# Crystals that contain sulfur: calculated density of states near the Fermi level and net spin moment per atom

For this numerical experiment the density of states near the Fermi level and net spin moment per atom of 11 crystals that contain sulfur were calculated with LDA, using Quantum ESPRESSO, and the results are collected in the following table. As a preliminary step, the crystal structures had been relaxed with rev-vdW-DF2, and these structures were then used unchanged.

```
crystal            DOS within 0.2 eV of the Fermi level (states/eV per atom)  net moment per atom (μB)
CrS2 (CdI2 type)                                                       0.746                     0.680
ReWS4 (P-6m2)                                                          0.621                     0.005
ReMoS4 (P-6m2)                                                         0.611                     0.000
Ga2FeS4 (P-3m1)                                                        0.594                     0.538
Ni2SBr2O (Pmm2)                                                        0.551                     0.046
VWS4 (P-6m2)                                                           0.511                     0.031
NbCrSe2S2 (P2/m)                                                       0.496                     0.369
ReSnS4 (P3m1)                                                          0.493                     0.130
VCrSe2S2 (P3m1)                                                        0.491                     0.073
Ti2CrSe4S2 (P3m1)                                                      0.455                     0.237
Ti2VSe4S2 (P3m1)                                                       0.446                     0.076
```

Across this table, the net spin moment per atom and the density of states near the Fermi level show no clear relation to each other.